The table lists the distance to the site's neighbours, change in volume per atom and substitution energy of 8 sulfur-doped crystals that contain oxygen, all calculated with SevenNet-l3i5 in SevenNet.

```json
[
  {"crystal": "TiAl2O5", "crystal structure": "Cmcm", "defect": "S-doped, cell of 48 atoms", "mean distance to neighbours (Å)": 2.26, "change in volume (%)": 4.37, "substitution energy (eV)": 4.5},
  {"crystal": "SiO2", "crystal structure": "P6_322", "defect": "S-doped, cell of 36 atoms", "mean distance to neighbours (Å)": 2.09, "change in volume (%)": 1.64, "substitution energy (eV)": 4.3},
  {"crystal": "NbO", "crystal structure": "Pm-3m", "defect": "S-doped, cell of 24 atoms", "mean distance to neighbours (Å)": 2.25, "change in volume (%)": 2.75, "substitution energy (eV)": 3.4},
  {"crystal": "Ca3SiO5", "crystal structure": "R3m", "defect": "S-doped, cell of 27 atoms", "mean distance to neighbours (Å)": 2.10, "change in volume (%)": 4.82, "substitution energy (eV)": 3.3},
  {"crystal": "La3AlO", "crystal structure": "Pm-3m", "defect": "S-doped, cell of 40 atoms", "mean distance to neighbours (Å)": 2.73, "change in volume (%)": 3.69, "substitution energy (eV)": 3.2},
  {"crystal": "La3SnO3", "crystal structure": "C2/m", "defect": "S-doped, cell of 28 atoms", "mean distance to neighbours (Å)": 2.86, "change in volume (%)": 2.68, "substitution energy (eV)": 2.7},
  {"crystal": "SrBi2O6", "crystal structure": "P-31m", "defect": "S-doped, cell of 27 atoms", "mean distance to neighbours (Å)": 2.53, "change in volume (%)": 2.85, "substitution energy (eV)": 1.8},
  {"crystal": "LiO", "crystal structure": "P6_3/mmc", "defect": "S-doped, cell of 32 atoms", "mean distance to neighbours (Å)": 1.73, "change in volume (%)": 3.27, "substitution energy (eV)": 1.4}
]
```

No crystal in the table exceeds S-doped La3SnO3 in distance to the site's neighbours (2.86 Å), and none falls below S-doped LiO (1.73 Å). As far as this table goes, the distance to the site's neighbours does not follow the substitution energy in any clear way.